## Calculated effective hole mass and minimum direct gap of crystals that contain selenium

This memo collects calculated effective hole mass and minimum direct gap for 15 crystals that contain selenium. The calculations were run with LDA in SIESTA 5.4.2. The calculations were performed on crystal structures previously relaxed with PBE.

| crystal | structure | hole mass (mₑ) | minimum direct gap (eV) |
|---|---|---|---|
| Rb4SeS4 | P-43m | 6.748 | 1.4 |
| Sc2ZnSe4 | I-42m | 2.061 | 2.0 |
| Mg2Pb2TeSe3 | P3m1 | 0.959 | 1.7 |
| Y2ZnSe4 | I-42m | 0.930 | 1.6 |
| Pb8Te3Se4S | P3m1 | 0.841 | 0.9 |
| Mg5SeS4 | R3m | 0.708 | 2.6 |
| NaLiSe | half-Heusler | 0.664 | 2.4 |
| NaGaSe2 | I4/mcm | 0.600 | 1.6 |
| Al2CdSe4 | spinel | 0.565 | 1.2 |
| Mg8Te3Se4S | P3m1 | 0.525 | 1.4 |
| CsRbSc2Se4 | C2/m | 0.377 | 1.4 |
| Zn3Cd2SeS4 | R3m | 0.315 | 1.2 |
| In4Te2SeS | Cm | 0.306 | 0.6 |
| ZnCdSeS | P3m1 | 0.277 | 0.6 |
| ZnIn2Se4 | I-42m | 0.219 | 0.7 |

The effective hole mass and the minimum direct gap mostly move in the same direction. A crystal with a larger effective hole mass usually also has a larger minimum direct gap. Compare Rb4SeS4 and NaLiSe: the effective hole mass is larger for Rb4SeS4 (6.748 mₑ as opposed to 0.664 mₑ), yet the minimum direct gap of Rb4SeS4 is smaller, at 1.4 eV against 2.4 eV. Averaged over the 3 crystals that contain magnesium, the minimum direct gap is 1.9 eV, compared with 1.3 eV for the rest.

Whether all of these crystals can be made is not something these calculations can tell. Some of them are known only on paper.